**Calculated values of electronic permittivity, elastic constant C33 and elastic constant C11: crystals of space group P3m1**

The table lists the electronic permittivity, elastic constant C33 and elastic constant C11 of 12 crystals of space group P3m1, calculated with PBEsol in the unnamed code.

```
crystal      electronic relative permittivity  C33 (GPa)  C11 (GPa)
Zn3CdSeS3                               6.481     129.06     105.74
Rb2KTa3O9                               5.514     285.71     280.96
GeC                                     8.079     452.04     410.39
Al6AsP5                                 8.495     162.06     152.79
SiSnC2                                  8.339     421.01     339.09
Rb2KTaNb2O9                             5.479     238.07     235.35
AlAgS2                                  8.078     196.49     134.93
ScAl5N6                                 5.088     310.13     335.83
Mg3TeSeS                                4.977      73.50      65.61
Zn4SeS3                                 6.366     140.20     121.21
Rb2KTa2NbO9                             5.518     261.39     255.05
GaAlP2                                  9.443     180.51     155.95
```

No clear trend links the electronic permittivity to the elastic constant C11 among these crystals. Averaged over the 3 crystals that contain rubidium, the electronic permittivity is 5.504, compared with 7.261 for the others. In terms of electronic permittivity, GaAlP2 comes top with 9.443 and Mg3TeSeS bottom with 4.977.